## Data brief on crystals that contain phosphorus: effective hole mass and band gap

The table holds calculated effective hole mass and band gap for 15 crystals that contain phosphorus. All runs used r2SCAN in VASP. All calculations start from structures relaxed with PBEsol.

```json
[
  {"crystal": "B4As2PN", "structure": "P-42m", "hole mass (mₑ)": 0.242, "band gap (eV)": 0.38},
  {"crystal": "Al2AsP", "structure": "Cm", "hole mass (mₑ)": 0.318, "band gap (eV)": 1.78},
  {"crystal": "Ag6AsPS8", "structure": "Pm", "hole mass (mₑ)": 0.882, "band gap (eV)": 0.92},
  {"crystal": "In6AsP5", "structure": "C222", "hole mass (mₑ)": 0.152, "band gap (eV)": 0.95},
  {"crystal": "BPS4", "structure": "I-4", "hole mass (mₑ)": 0.558, "band gap (eV)": 2.64},
  {"crystal": "Ga4InAsP4", "structure": "R3m", "hole mass (mₑ)": 0.241, "band gap (eV)": 1.27},
  {"crystal": "AlGa2In2P5", "structure": "Cm", "hole mass (mₑ)": 0.258, "band gap (eV)": 1.77},
  {"crystal": "Al3As2P", "structure": "P3m1", "hole mass (mₑ)": 0.304, "band gap (eV)": 1.72},
  {"crystal": "Al4As3P", "structure": "R3m", "hole mass (mₑ)": 0.304, "band gap (eV)": 1.73},
  {"crystal": "Al7InSb2As2P4", "structure": "Cm", "hole mass (mₑ)": 0.278, "band gap (eV)": 0.98},
  {"crystal": "LiCrPBr", "structure": "P3m1", "hole mass (mₑ)": 1.161, "band gap (eV)": 0.71},
  {"crystal": "Al5SbAs2P2", "structure": "P1", "hole mass (mₑ)": 0.419, "band gap (eV)": 1.57},
  {"crystal": "LiZnPSe4", "structure": "I-4", "hole mass (mₑ)": 0.752, "band gap (eV)": 1.92},
  {"crystal": "Al3Ga2In3As6P2", "structure": "Pm", "hole mass (mₑ)": 0.204, "band gap (eV)": 1.29},
  {"crystal": "AlGa2In2As3P2", "structure": "Cm", "hole mass (mₑ)": 0.185, "band gap (eV)": 1.13}
]
```

I find the largest effective hole mass for LiCrPBr (1.161 mₑ) and the smallest for In6AsP5 (0.152 mₑ). There is no evident trend connecting the band gap with the effective hole mass in these data. Mean effective hole mass: 0.321 mₑ for the 11 crystals that contain arsenic, 0.682 mₑ for all others.